## Data set on films that contain nitrogen: density of states near the Fermi level and work function

For 9 films that contain nitrogen, the density of states near the Fermi level and work function were computed with PBEsol using VASP, and the results are collected in the following table.

```
crystal,crystal structure,film,DOS within 0.2 eV of the Fermi level (states/eV per atom),work function (eV)
Zr2AlN(10-10),P6_3/mmc,5.6 Å,0.8,4.1
Zr3HfN4(11-20),P-6m2,4.7 Å,0.7,3.7
Zr2Ti2CN3(11-20),R3m,6.3 Å,0.4,3.2
TaN(10-10),P-62m,10.5 Å,0.4,3.9
TiTaCN(11-20),R3m,9.2 Å,0.3,3.7
HfTiNbN3(010),Imm2,4.4 Å,0.5,2.8
WN(11-20),WC type,9.9 Å,0.5,4.5
TaMo3N4(010),C2/m,7.2 Å,0.6,4.1
Zr4CN3(10-10),–,"11 Å, C at the surface",0.4,4.6
```

The densities of states near the Fermi level range from 0.3 states/eV per atom for TiTaCN(11-20) to 0.8 states/eV per atom for Zr2AlN(10-10). No clear relation between density of states near the Fermi level and work function is apparent in this table. The 3 crystals that contain carbon have a mean density of states near the Fermi level of 0.4 states/eV per atom, against 0.6 states/eV per atom for the rest.